## Calculated volume per atom and formation energy for crystals of space group I4/mmm

The workflow computed volume per atom and formation energy for 9 crystals of space group I4/mmm. It used LDA as the method and VASP as the program. The results are collected in the following table. Unlike the other values, the mean atomic mass requires no calculation. The formula determines it.

| crystal | mean atomic mass (u) | volume per atom (Å³) | formation energy (eV/atom) |
|---|---|---|---|
| Al3W2 | 90 | 14.95 | 0.07 |
| Hg3TeS2 | 132 | 22.35 | -0.09 |
| Sr2LiLaTi4O12 | 35 | 11.35 | -3.50 |
| HfTi6N7 | 40 | 9.48 | -2.16 |
| Co2NiRuSi8 | 42 | 12.98 | -0.52 |
| Sn5SeS4 | 80 | 23.66 | -0.50 |
| LiCl | 21 | 18.64 | -1.96 |
| TaCo2W2 | 133 | 13.57 | 0.04 |
| Pb5Te2S3 | 139 | 28.20 | -0.46 |

Crystals with a higher formation energy mostly have a higher mean atomic mass as well. Compare Al3W2 with Pb5Te2S3. The formation energy is 0.07 eV/atom for Al3W2 and -0.46 eV/atom for Pb5Te2S3, so it is higher for Al3W2. The mean atomic mass is 90 u for Al3W2 and 139 u for Pb5Te2S3, which is lower for Al3W2. For Al3W2, the formation energy is 0.07 eV/atom. No other crystal in the table reaches this value. At the other end, Sr2LiLaTi4O12 has the lowest formation energy, -3.50 eV/atom.